The lattice parameter c, Young's modulus, formation energy and Debye temperature of 6 crystals of space group P222_1 fill the table below. None of these numbers is measured. MACE computes them all with MACE-MPA-0.

```
crystal     c (Å)  Young's modulus (GPa)  formation energy (eV/atom)  elastic Debye temperature (K)
AlInAg2Te4  6.514                   33.9                       −0.35                          158.6
MgCdGe2As4  6.076                   52.5                       −0.18                          231.8
AlGaSbP     5.806                   85.5                       −0.29                          321.5
GeSnS4      5.792                   28.9                       −0.32                          208.5
Li2ScInS4   5.703                   39.1                       −1.28                          274.7
ScInCu2S4   5.519                   45.5                       −0.81                          245.5
```

AlGaSbP has the highest Debye temperature in the table, 321.5 K, while AlInAg2Te4 has the lowest, 158.6 K. Where the Young's modulus is higher, the Debye temperature tends to be higher too. Compare MgCdGe2As4 with Li2ScInS4. The Young's modulus is higher for MgCdGe2As4, 52.5 GPa against 39.1 GPa, and still the Debye temperature of MgCdGe2As4 is lower: 231.8 K against 274.7 K.